# Computed values of density and volume per atom for crystals of space group P6/mmm that contain copper

Calculations with SevenNet-l3i5 in SevenNet 0.13.0 were carried out for 9 crystals of space group P6/mmm that contain copper. The table gives the resulting density and volume per atom. The column for mean atomic mass requires no calculation of the kind described above. It is determined by the formula.

| crystal | density (g/cm³) | volume per atom (Å³) | mean atomic mass (u) |
|---|---|---|---|
| LaCu2 | 7.10 | 20.727 | 88.67 |
| Ni3CuSn2 | 8.00 | 16.497 | 79.51 |
| GdCu5 | 8.69 | 15.123 | 79.16 |
| LaCu5 | 7.98 | 15.846 | 76.11 |
| SrHfCu10 | 8.41 | 14.831 | 75.13 |
| CaCu5 | 6.54 | 15.139 | 59.63 |
| MgCu2 | 5.82 | 14.400 | 50.47 |
| NaCu2 | 5.29 | 15.698 | 50.03 |
| LiCu2 | 5.80 | 12.795 | 44.68 |

The largest volume per atom in the table belongs to LaCu2, at 20.727 Å³. The smallest belongs to LiCu2, at 12.795 Å³. There is a general tendency for the volume per atom to be larger in crystals whose mean atomic mass is higher. SrHfCu10 and NaCu2 run against this tendency. SrHfCu10 has the higher mean atomic mass of the two (75.13 u against 50.03 u), yet its volume per atom is smaller (14.831 Å³ against 15.698 Å³).